## Distance to the site's neighbours and gap between filled and empty levels across point defects in crystals that contain oxygen

Here are 14 point defects in crystals that contain oxygen with their distance to the site's neighbours and gap between filled and empty levels. The values come from HSE06 calculations run in the unnamed plane-wave code.

```
crystal  crystal structure                      defect  mean distance to neighbours (Å)  gap between filled and empty levels (eV)
Bi2SeO2             I4/mmm  Te-doped, cell of 25 atoms                            3.580                                     0.954
Sr3SiO                Imma  Ge-doped, cell of 40 atoms                            3.575                                     0.604
Ca3SiO                Imma                     12.5% S                            2.590                                     0.801
CaAl2O4             P2_1/m  Sr-doped, cell of 28 atoms                            2.489                                     6.792
Li2O                  Pnma  Rb-doped, cell of 48 atoms                            2.483                                     6.478
MgO              rock salt                    6.25% Nb                            2.216                                     1.983
CaSnO3                 R-3  Pb-doped, cell of 40 atoms                            2.170                                     4.256
NiO                   R-3m   V-doped, cell of 52 atoms                            2.131                                     2.052
BaCu2O2           I4_1/amd  Ag-doped, cell of 30 atoms                            2.076                                     2.666
BaTiO3                 R3m                    11.1% Si                            2.034                                     4.097
Ta2O5                 Cmmm  Pd-doped, cell of 28 atoms                            1.946                                     0.741
PbTiO3                P4mm  As-doped, cell of 40 atoms                            1.920                                     1.445
TiO2              I4_1/amd  Ge-doped, cell of 54 atoms                            1.894                                     3.812
LiNbO3                 R3c                    12.5% Si                            1.809                                     1.034
```

Te-doped Bi2SeO2 has the largest distance to the site's neighbours in the table at 3.580 Å, and LiNbO3 with 12.5% Si the smallest at 1.809 Å. Sorting by gap between filled and empty levels tells little about distance to the site's neighbours. The two look unrelated in this set.